For a first look at crystals that contain scandium, the table shows the static permittivity and elastic constant C13 of 12 of them, as calculated with r2SCAN in the unnamed plane-wave code.

| crystal | structure | static relative permittivity | C13 (GPa) |
|---|---|---|---|
| ScInN2 | P4/mmm | 51.7 | 132 |
| Sc2InN3 | P-3m1 | 41.5 | 97 |
| YScAlN3 | P3m1 | 38.8 | 93 |
| Ca2ScBiO6 | R-3 | 37.1 | 78 |
| ScGaO3 | R3c | 17.0 | 117 |
| ScInO3 | R3c | 15.5 | 121 |
| Sc2AlInO6 | R3 | 15.2 | 122 |
| ScAlO3 | R3c | 14.9 | 98 |
| CuScO2 | P6_3/mmc | 12.5 | 106 |
| ScAl3O6 | R-3 | 11.7 | 75 |
| ScAl2In3N6 | P31m | 10.9 | 103 |
| ScAl2InN4 | P3m1 | 10.5 | 116 |

The elastic constant C13 runs from 75 GPa for ScAl3O6 up to 132 GPa for ScInN2. If you compare the static permittivity with the elastic constant C13, no clear pattern shows up in this table.

Look at the series ScAlO3 98 GPa, ScGaO3 117 GPa, ScInO3 121 GPa. Only one element is swapped, each time for the next one down its group, and the elastic constant C13 goes up every time. We can split the table into two groups: 6 crystals that contain indium, with a mean elastic constant C13 of 115 GPa, and the rest, with a mean of 94 GPa.